For 11 crystals of space group Pmm2 we calculated the mean nearest-neighbour distance, bulk modulus and Debye temperature with PET-OMAD-S in UPET 0.3.1, and the table collects the results. We didn't compute the mean atomic mass. It is set by the formula of each crystal.

| crystal | mean atomic mass (u) | mean nearest-neighbour distance (Å) | bulk modulus (GPa) | elastic Debye temperature (K) |
|---|---|---|---|---|
| TaMoN2 | 76.2 | 2.19 | 330.19 | 567.5 |
| WMoN2 | 77.0 | 2.16 | 342.15 | 470.9 |
| WMoSiC | 80.0 | 2.27 | 248.53 | 404.9 |
| Si3Ge3SnC | 54.1 | 2.18 | 84.82 | 374.5 |
| GaCu6Si | 59.9 | 2.52 | 137.55 | 361.9 |
| Al4SbAs2N | 49.2 | 2.30 | 78.86 | 341.1 |
| GaCu6Ge | 65.5 | 2.56 | 129.63 | 331.1 |
| GaCu6Sn | 71.2 | 2.56 | 123.68 | 318.6 |
| HfNbSiGe | 93.0 | 2.64 | 134.99 | 266.7 |
| LaAuBiSb | 166.7 | 3.08 | 66.62 | 176.9 |
| CdHgTeS | 118.2 | 2.62 | 48.09 | 150.3 |

The Debye temperature spans from 150.3 K for CdHgTeS up to 567.5 K for TaMoN2. The Debye temperature and the mean nearest-neighbour distance mostly pull in opposite directions here. Where the Debye temperature is higher, the mean nearest-neighbour distance is usually smaller. TaMoN2 and WMoN2 go against the trend. TaMoN2 has the higher Debye temperature of the two (567.5 K versus 470.9 K), but its mean nearest-neighbour distance of 2.19 Å is larger than the 2.16 Å we get for WMoN2. Averaged over the 3 crystals that contain molybdenum, the Debye temperature is 481.1 K. Over the remaining crystals it is 290.1 K. In the series GaCu6Si 361.9 K, GaCu6Ge 331.1 K, GaCu6Sn 318.6 K we swap one element for the next one down its group, and each swap lowers the Debye temperature.